The density of states near the Fermi level and Fermi velocity in this table rest on calculations with rSCAN in VASP and cover 8 crystals that contain molybdenum. Before these calculations, a relaxation with PBEsol fixed the crystal structures. The mean atomic mass listed here derives from the formula and needs no calculation.

| crystal | DOS within 0.2 eV of the Fermi level (states/eV per atom) | mean atomic mass (u) | mean Fermi velocity (×10⁵ m/s) |
|---|---|---|---|
| CrMoN2 (P-6m2) | 0.62 | 43.99 | 2.56 |
| ZrMoN2 (P-6m2) | 0.45 | 53.80 | 2.74 |
| CrMoN2 (Pmm2) | 0.62 | 43.99 | 3.41 |
| VMoN2 (P-6m2) | 0.39 | 43.73 | 3.80 |
| ZrMoN2 (R-3m) | 0.51 | 53.80 | 4.88 |
| MoAs (NiAs type) | 0.46 | 85.44 | 5.51 |
| AgMo (Cmmm) | 0.70 | 101.91 | 5.72 |
| TaW2Mo (P2/m) | 0.35 | 161.15 | 7.85 |

As a rule, the mean atomic mass is higher where the Fermi velocity is higher, with some exceptions. Against the trend, the mean atomic mass of VMoN2 is lower than that of ZrMoN2 (P-6m2), 43.73 u against 53.80 u, although its Fermi velocity is higher, 3.80 ×10⁵ m/s against 2.74 ×10⁵ m/s. Among the crystals that contain nitrogen, 5 in number, the Fermi velocity averages 3.48 ×10⁵ m/s. Among the rest it averages 6.36 ×10⁵ m/s.